**Point defects in crystals that contain indium: outward shift of the neighbours, maximum shift of a host atom and defect formation energy**

The table below lists the outward shift of the neighbours, maximum shift of a host atom and defect formation energy of 12 point defects in crystals that contain indium, calculated at the PET-OMat-S level with UPET.

| crystal | crystal structure | defect | mean outward shift of neighbours (Å) | max. shift of a host atom (Å) | defect formation energy (eV) |
|---|---|---|---|---|---|
| AlInSbN | P3m1 | Sb vacancy, cell of 35 atoms | -0.449 | 0.50 | 0.5 |
| In6Sb5As | P3m1 | In vacancy (site 1 of 6), cell of 35 atoms | -0.375 | 0.48 | 2.1 |
| GaInAs2 | R3m | In vacancy, cell of 27 atoms | -0.359 | 0.43 | 2.7 |
| In6AsP5 | C222 | P vacancy (site 3 of 3), cell of 23 atoms | -0.115 | 0.39 | 2.1 |
| AlInB2P4 | R3m | Al vacancy, cell of 31 atoms | -0.266 | 0.35 | 2.5 |
| Al2Ga3InP6 | Pmm2 | Ga-on-P antisite (site 1 of 6), cell of 24 atoms | 0.094 | 0.19 | 2.5 |
| Sc2AlIn2N5 | R3m | Al vacancy, cell of 39 atoms | 0.146 | 0.17 | 6.7 |
| AlInAs2 | Pmn2_1 | Al-on-In antisite, cell of 32 atoms | -0.147 | 0.15 | -0.5 |
| InGaZnO4 | R3m | Ga-on-Zn antisite, cell of 28 atoms | -0.106 | 0.11 | -0.2 |
| Y2Sc2InN5 | C2/m | Y-on-Sc antisite, cell of 30 atoms | 0.069 | 0.08 | 0.4 |
| YAlInN3 | P3m1 | N vacancy (next to 3 Al and 3 Y), cell of 23 atoms | 0.042 | 0.08 | 3.7 |
| AlGa2InO6 | R3 | Al-on-Ga antisite (site 1 of 2), cell of 40 atoms | -0.059 | 0.07 | -2.8 |

At the top of the range for outward shift of the neighbours is the Al vacancy in Sc2AlIn2N5, with 0.146 Å. At the bottom is the Sb vacancy in AlInSbN, with -0.449 Å. The data suggest that the outward shift of the neighbours is generally smaller for crystals with a larger maximum shift of a host atom. This does not hold for every pair. The Al vacancy in Sc2AlIn2N5 has the larger maximum shift of a host atom (0.17 Å against 0.07 Å for the Al-on-Ga antisite in AlGa2InO6), yet its outward shift of the neighbours is larger: 0.146 Å against -0.059 Å. The defects carry no charge, and the energies quoted assume atoms are exchanged with the pure elements.